Crystals of the CsCl type, maximum zone-centre phonon frequency without LO shift, density of states near the Fermi level and mean nearest-neighbour distance from calculation

We report calculated maximum zone-centre phonon frequency without LO shift, density of states near the Fermi level and mean nearest-neighbour distance for 10 crystals of the CsCl type. Calculations used SCAN in VASP.

```
crystal  max. phonon at Γ, no LO shift (cm⁻¹)  DOS within 0.2 eV of the Fermi level (states/eV per atom)  mean nearest-neighbour distance (Å)
IrSi                                   217.74                                                      1.061                                 2.55
SrTl                                    83.02                                                      0.526                                 3.49
SrHg                                    94.56                                                      0.626                                 3.41
TaNb                                   188.07                                                      1.371                                 2.84
BaCd                                    98.55                                                      0.723                                 3.65
SrCd                                    76.38                                                      0.692                                 3.47
CoSi                                   262.38                                                      0.321                                 2.38
NbV                                    255.43                                                      1.755                                 2.72
AlRu                                   338.04                                                      0.719                                 2.57
HfRu                                   165.23                                                      0.177                                 2.77
```

The data show a general trend of maximum zone-centre phonon frequency without LO shift falling with increasing mean nearest-neighbour distance. For BaCd and SrCd the trend does not hold: BaCd has the larger mean nearest-neighbour distance (3.65 Å, 3.47 Å for SrCd), and its maximum zone-centre phonon frequency without LO shift of 98.55 cm⁻¹ is higher than the 76.38 cm⁻¹ of SrCd. The largest mean nearest-neighbour distance is found for BaCd, the smallest mean nearest-neighbour distance for CoSi. IrSi and AlRu have nearly equal mean nearest-neighbour distance (2.55 Å and 2.57 Å) but clearly different maximum zone-centre phonon frequency without LO shift (217.74 cm⁻¹ and 338.04 cm⁻¹).